**A table of mean nearest-neighbour distance, bulk modulus and shear modulus for crystals of two elements**

I calculated the mean nearest-neighbour distance, bulk modulus and shear modulus of 11 crystals of two elements with PBE. The program used was CP2K 2026.2. The results are collected in the table.

```
crystal     structure  mean nearest-neighbour distance (Å)  bulk modulus (GPa)  shear modulus (GPa)
ZnPb        CsCl type                                3.192                42.1                  2.5
TiAl2        fluorite                                2.689                71.2                  7.1
Zn2Pt    antifluorite                                2.591               104.1                 19.5
YTe         rock salt                                3.087                63.5                 21.8
YZr3       Cu3Au type                                3.278                73.0                 25.8
Nb3W           P4/mmm                                2.830               200.8                 38.4
WSn2           P6_422                                2.942               122.3                 59.1
NbZn3      Cu3Au type                                2.792               121.5                 71.5
Lu2O3             R-3                                2.193               125.4                 72.7
TaP           WC type                                2.538               202.8                127.0
TaSi2          P6_222                                2.583               184.4                143.2
```

- The highest bulk modulus in the table belongs to TaP (202.8 GPa). The lowest bulk modulus belongs to ZnPb (42.1 GPa).
- When the shear modulus is higher, the bulk modulus is usually higher too.
- One exception can be seen when NbZn3 is compared with Nb3W. NbZn3 has the higher shear modulus, 71.5 GPa against 38.4 GPa. But its bulk modulus is lower, 121.5 GPa against 200.8 GPa.